Listed below are the formation energy, volume per atom and density of 12 crystals of three elements. The values were calculated with UPET at the PET-OMAD-S level. The mean atomic mass is not a calculated result but follows directly from the chemical formula.

| crystal | structure | formation energy (eV/atom) | mean atomic mass (u) | volume per atom (Å³) | density (g/cm³) |
|---|---|---|---|---|---|
| Al3InSb4 | Pmm2 | -0.10 | 85 | 30.3 | 4.7 |
| CuAu3Sn4 | P2/m | -0.17 | 141 | 21.5 | 10.9 |
| LiBi6Se8 | R-3 | -0.34 | 126 | 26.9 | 7.8 |
| GaInS3 | C2/m | -0.63 | 56 | 21.5 | 4.3 |
| LiMgN | Pnma | -0.72 | 15 | 10.4 | 2.4 |
| Zn3CdS4 | P3m1 | -0.76 | 55 | 20.5 | 4.4 |
| AlGa5N6 | P31m | -0.76 | 38 | 11.2 | 5.7 |
| ZrPtSi2 | Pmn2_1 | -0.80 | 86 | 15.4 | 9.2 |
| V3Al3N8 | R-3m | -0.95 | 25 | 9.6 | 4.3 |
| Hf2TaC3 | C2/m | -0.96 | 96 | 11.7 | 13.5 |
| GaAlN2 | F-43m | -1.04 | 31 | 10.9 | 4.7 |
| ZrTaN2 | C2/m | -1.63 | 75 | 11.0 | 11.3 |

The upper end of the volume per atom range is occupied by Al3InSb4 (30.3 Å³) and the lower end by V3Al3N8 (9.6 Å³). In most cases, the volume per atom is larger where the mean atomic mass is higher. An exception is provided by Hf2TaC3 and GaInS3: Hf2TaC3 has the higher mean atomic mass (96 u against 56 u), yet its volume per atom is smaller (11.7 Å³ against 21.5 Å³). Similar mean atomic masses are obtained for Al3InSb4 and ZrPtSi2 (85 u against 86 u), whereas their volumes per atom are clearly distinct (30.3 Å³ against 15.4 Å³). The mean volume per atom is 10.6 Å³ for the 5 members that contain nitrogen and 21.1 Å³ for the remainder of the set.